**Computed band gap and effective electron mass for crystals that contain oxygen**

Here are the band gap and effective electron mass of 8 crystals that contain oxygen, as obtained from PBE calculations with GPAW 26.7.0. All geometries come from an earlier relaxation with PBEsol. The calculations do not produce the mean atomic mass. It is taken from the formula.

| crystal | structure | mean atomic mass (u) | band gap (eV) | electron mass (mₑ) |
|---|---|---|---|---|
| ZrHfSiGeO8 | I-4m2 | 41.54 | 4.79 | 1.49 |
| ZrHf3O8 | Amm2 | 62.89 | 4.41 | 0.89 |
| ZrHfTiGeO8 | I-4 | 43.18 | 3.17 | 2.43 |
| Ti2N2O | Cmc2_1 | 27.95 | 2.17 | 0.93 |
| Sr2PtSO6 | C2/m | 49.84 | 1.97 | 0.82 |
| Ba3MgSn4O12 | Pmm2 | 55.16 | 1.32 | 0.29 |
| SnO2 | P4_2/nmc | 50.24 | 0.99 | 0.15 |
| TaPb2BiO6 | Fm-3m | 90.03 | 0.48 | 0.33 |

- The extremes of the band gap are ZrHfSiGeO8 at 4.79 eV and TaPb2BiO6 at 0.48 eV.
- There is a tendency for the band gap to be larger where the effective electron mass is larger.
- ZrHfTiGeO8 and ZrHfSiGeO8 go against this: the effective electron mass of ZrHfTiGeO8 is larger (2.43 mₑ against 1.49 mₑ), yet its band gap is smaller (3.17 eV against 4.79 eV).
- Split the table into the 3 crystals that contain zirconium and the others: the mean band gap is 4.12 eV for the first group and 1.39 eV for the second.